### Crystals that contain gold: basal-plane Drude plasma energy and Fermi velocity

Listed below are 9 crystals that contain gold together with their basal-plane Drude plasma energy and Fermi velocity. All values were calculated with PBEsol using VASP.

```
crystal          basal-plane Drude plasma energy (eV)  mean Fermi velocity (×10⁵ m/s)
InAuPtSn (P3m1)                                  7.87                             8.8
GaAuPdSb (P3m1)                                  6.50                             8.5
AuPdSiSb (P3m1)                                  6.93                             8.3
CuAuSnBi (P3m1)                                  7.91                             8.1
NbAu3 (P4/mmm)                                   7.12                             6.2
InAuPd2 (P3m1)                                   5.56                             5.3
AuPd2Sn (P3m1)                                   5.48                             5.2
TaAu2 (I4/mmm)                                   4.31                             3.8
CoCuAuSn (P3m1)                                  4.15                             3.4
```

When the crystals are compared by basal-plane Drude plasma energy, those with the higher values are mostly found to have a higher Fermi velocity too. CuAuSnBi and GaAuPdSb go against this. Although the basal-plane Drude plasma energy of CuAuSnBi (7.91 eV) is higher than that of GaAuPdSb (6.50 eV), a lower Fermi velocity is obtained for CuAuSnBi: 8.1 ×10⁵ m/s against 8.5 ×10⁵ m/s.

Whether every one of these crystals can actually be made is not shown by such calculations, and some are known only on paper.